Calculated volume per atom, formation energy and density of crystals that contain molybdenum

Listed below are 8 crystals that contain molybdenum together with their volume per atom, formation energy and density, as calculated in the unnamed code at the PBEsol level. The column of mean atomic masses needs no calculation, since it comes straight from the formula.

```
crystal       structure  mean atomic mass (u)  volume per atom (Å³)  formation energy (eV/atom)  density (g/cm³)
WMoB8              Pmmn                    37                 8.417                       -0.19            7.226
La3Mo2N3O4        I-4m2                    60                13.308                       -2.13            7.431
NbAlMo             P3m1                    72                16.032                       -0.16            7.452
Co3Mo3Si2Ge2         Pm                    67                13.729                       -0.22            8.056
MgMoPb2O6          I4/m                    63                12.453                       -1.86            8.409
Ni2Mo              Immm                    71                11.883                       -0.11            9.937
AlCuWMo           F-43m                    93                14.399                        0.18           10.677
WMo5               P2/m                   111                15.396                        0.00           11.928
```

The volume per atom and the mean atomic mass tend to rise together: a larger volume per atom mostly goes with a higher mean atomic mass. Compare La3Mo2N3O4 with Ni2Mo. The volume per atom is 13.308 Å³ for La3Mo2N3O4 and 11.883 Å³ for Ni2Mo, so La3Mo2N3O4 has the larger volume per atom, but its mean atomic mass is lower: 60 u against 71 u.